Crystals that contain silver compared by c-axis Drude plasma energy, electron mean free path at 300 K and density of states near the Fermi level

Using the unnamed code and PBEsol, the c-axis Drude plasma energy, electron mean free path at 300 K and density of states near the Fermi level were calculated for 11 crystals that contain silver, as listed in the table below.

| crystal | structure | c-axis Drude plasma energy (eV) | electron mean free path at 300 K (nm) | DOS within 0.2 eV of the Fermi level (states/eV per atom) |
|---|---|---|---|---|
| CuAgRhIr | P3m1 | 5.29 | 7 | 0.91 |
| CdAg2 | R-3m | 8.59 | 28 | 0.27 |
| SrAg5 | P6/mmm | 8.03 | 17 | 0.41 |
| Ag2O | CdI2 type | 4.92 | 3 | 0.63 |
| Ag2Sn | R-3m | 7.09 | 12 | 0.29 |
| CaAg2Ge2 | I4/mmm | 6.35 | 14 | 0.29 |
| NiAgIr2 | P4/mmm | 5.80 | 4 | 1.40 |
| Ag2F | CdI2 type | 2.62 | 17 | 0.12 |
| Al3Ag | P4/mmm | 7.90 | 18 | 0.31 |
| Al4Ag | I4/m | 10.29 | 12 | 0.36 |
| CuAgGe2 | P-3m1 | 6.18 | 6 | 0.35 |

Of all the crystals listed, CdAg2 comes out with the longest electron mean free path at 300 K (28 nm), while Ag2O has the shortest (3 nm). In general, where the electron mean free path at 300 K is longer, the density of states near the Fermi level is lower, with some exceptions. SrAg5 and Ag2Sn go against this: SrAg5 has an electron mean free path at 300 K of 17 nm and Ag2Sn one of 12 nm, but the density of states near the Fermi level is 0.41 states/eV per atom for SrAg5 and 0.29 states/eV per atom for Ag2Sn, so that of SrAg5 is higher.